Using PBEsol calculations run in the unnamed code, the defect formation energy, maximum shift of a host atom and maximum atomic spin moment were determined for 7 point defects in crystals that contain manganese. The results are shown below.

| crystal | crystal structure | defect | defect formation energy (eV) | max. shift of a host atom (Å) | max. spin moment of an atom (μB) |
|---|---|---|---|---|---|
| LiMnPd2 | Heusler | Mn-on-Pd antisite, cell of 32 atoms | 2.13 | 0.06 | 3.77 |
| MnGaPt | P6_3/mmc | Ga vacancy, cell of 35 atoms | 1.90 | 0.93 | 3.36 |
| MnCoSb6 | C2/m | Mn vacancy, cell of 31 atoms | 1.13 | 0.07 | 2.23 |
| MnPt7 | Fm-3m | O interstitial, cell of 33 atoms | 1.07 | 0.28 | 3.81 |
| Mn2Ni3Pt3 | P4mm | Ni-on-Pt antisite (next to 4 Mn, 4 Ni and 4 Pt), cell of 32 atoms | 0.45 | 0.06 | 3.39 |
| MnSe2 | Pa-3 | Mn vacancy, cell of 23 atoms | 0.04 | 0.07 | 1.35 |
| MnCuSb | I-4m2 | O interstitial, cell of 25 atoms | -0.27 | 0.44 | 3.69 |

Neither a rising nor a falling tendency of the maximum atomic spin moment with the defect formation energy can be made out in these data. Of the crystals listed, the Mn-on-Pd antisite in LiMnPd2 has the highest defect formation energy (2.13 eV), while the lowest defect formation energy belongs to the O interstitial in MnCuSb (-0.27 eV). All defects considered here are neutral. Their energies are given for atoms exchanged with the pure elements.